## Data on crystals of three elements: Debye temperature, longitudinal speed of sound and bulk modulus

The Debye temperature, longitudinal speed of sound and bulk modulus of the 17 crystals of three elements in the following table are calculated values, obtained with PET-OMAD-S as implemented in UPET 0.3.1.

| crystal | elastic Debye temperature (K) | longitudinal speed of sound (km/s) | bulk modulus (GPa) |
|---|---|---|---|
| TiNiSi (Pnma) | 597.50 | 7.3 | 172.4 |
| Ti5SeS3 (Cm) | 449.42 | 6.0 | 95.2 |
| Hf3Sn3N8 (R-3m) | 432.36 | 5.8 | 191.9 |
| Zn3MoN4 (P2_1) | 420.64 | 5.7 | 121.7 |
| W2Si3C5 (I-4m2) | 394.27 | 6.3 | 228.6 |
| Ti3TaSi4 (Pmmm) | 386.33 | 5.8 | 141.4 |
| PdRuGe2 (Pmc2_1) | 377.12 | 5.2 | 164.0 |
| HfWSi (Ima2) | 345.55 | 4.8 | 187.6 |
| Li2GaIr (F-43m) | 299.78 | 4.2 | 101.5 |
| HfSnS4 (P2_1) | 288.59 | 4.7 | 78.5 |
| Na4BrCl3 (Pm-3m) | 280.00 | 4.2 | 24.3 |
| Sn4As3P (Pm-3m) | 261.87 | 4.2 | 73.5 |
| La3ScP4 (Pm-3m) | 256.28 | 4.5 | 63.3 |
| Al3GaAu2 (Pn-3m) | 237.21 | 4.0 | 97.3 |
| InCuSe2 (I-42d) | 215.27 | 3.9 | 60.2 |
| LiLa2Rh2 (P4/mbm) | 189.12 | 3.6 | 68.3 |
| ZnHg3Se4 (P3m1) | 160.33 | 3.1 | 52.0 |

Of all the crystals in the table, W2Si3C5 shows the highest bulk modulus (228.6 GPa) and Na4BrCl3 the lowest (24.3 GPa). In general, a higher bulk modulus goes along with a higher longitudinal speed of sound in this set.

This is not without exceptions. HfWSi, whose bulk modulus of 187.6 GPa is higher than that of Ti5SeS3 (95.2 GPa), has a longitudinal speed of sound of 4.8 km/s, which is lower than the 6.0 km/s of Ti5SeS3. The comparison of Al3GaAu2 with La3ScP4 yields an exception too, because the bulk modulus of Al3GaAu2 is higher (97.3 GPa against 63.3 GPa) and yet its longitudinal speed of sound is lower, 4.0 km/s as opposed to 4.5 km/s for La3ScP4. Taken separately, the 4 crystals that contain silicon average 182.5 GPa in bulk modulus, and the rest average 91.7 GPa.